Here are 8 crystals that contain cadmium with their band gap and effective electron mass. The values were calculated with r2SCAN, using VASP. The structures were not relaxed with the same method. That step had been done with PBE beforehand. I should add that the mean atomic mass was not calculated in the runs. You get it from the formula alone.

| crystal | band gap (eV) | electron mass (mₑ) | mean atomic mass (u) |
|---|---|---|---|
| Mn3CdSe4 (P3m1) | 0.85 | 0.106 | 74.1 |
| Cd2TeS (P-4m2) | 0.86 | 0.105 | 96.1 |
| Cd10TeSe8S (C222) | 0.96 | 0.092 | 95.8 |
| ZnCd3Se2S2 (Pm) | 1.09 | 0.128 | 78.1 |
| MgZn2CdTe2Se2 (Cmm2) | 1.36 | 0.133 | 85.1 |
| Ti2MnCdO6 (R3) | 1.96 | 2.270 | 35.9 |
| Mg3CdTe2Se2 (Cmm2) | 2.02 | 0.192 | 74.8 |
| Na2Li4CdCl8 (I4/mmm) | 4.84 | 0.521 | 31.3 |

The band gap ranges from 0.85 eV for Mn3CdSe4 up to 4.84 eV for Na2Li4CdCl8. On the whole, the effective electron mass goes up with the band gap: where the band gap is larger, the effective electron mass is mostly larger too. An example that does not fit is Cd10TeSe8S, whose band gap of 0.96 eV is larger than the 0.85 eV of Mn3CdSe4, while its effective electron mass, at 0.092 mₑ, is smaller than the 0.106 mₑ of Mn3CdSe4. If you separate out the 5 crystals that contain selenium, their mean band gap is 1.26 eV, compared with 2.55 eV for the rest.